# Table of formation energy, mean nearest-neighbour distance and density for crystals that contain oxygen

I ran MACE-MPA-0+D3(BJ) calculations in MACE 0.3.16 on 14 crystals that contain oxygen to get their formation energy, mean nearest-neighbour distance and density. The table gives the results. I did not calculate the mean atomic mass. It comes from the chemical formula alone.

```
crystal,formation energy (eV/atom),mean nearest-neighbour distance (Å),mean atomic mass (u),density (g/cm³)
ZrO2 (fluorite),-3.53,2.2215,41,6.061
LaScTa2O8 (C2),-3.37,1.9791,56,7.474
Ba2CaTi3O9 (P4/mmm),-3.32,2.1250,40,5.371
KHf2TiO6 (Amm2),-3.14,2.0730,54,6.472
BaZrHfPbO6 (Pmmm),-3.11,2.2573,71,8.043
Ta2O5 (Cmmm),-3.02,1.9464,63,7.459
ZrTiPb2O6 (R3m),-2.57,2.0690,65,7.863
TiGeO4 (Cmmm),-2.54,1.9186,31,5.098
Hf2AsBrO2 (P2_1),-2.26,2.2719,91,9.312
Li2CdGeO4 (C222_1),-1.93,1.8709,33,4.353
GeO2 (P6_222),-1.75,1.7455,35,3.505
MgSn5O6 (Pmm2),-1.64,2.1501,59,5.512
InCuP2O6 (C2),-1.61,1.6737,34,4.223
ZnPbO2 (P2_1/m),-1.29,2.0636,76,7.639
```

Of all entries, Hf2AsBrO2 comes out with the largest mean nearest-neighbour distance (2.2719 Å), while InCuP2O6 has the smallest (1.6737 Å). On the whole, the mean nearest-neighbour distance is larger where the density is higher. An exception I find is LaScTa2O8, whose density (7.474 g/cm³) is higher than that of Ba2CaTi3O9 (5.371 g/cm³) while its mean nearest-neighbour distance (1.9791 Å) is smaller than that of Ba2CaTi3O9 (2.1250 Å).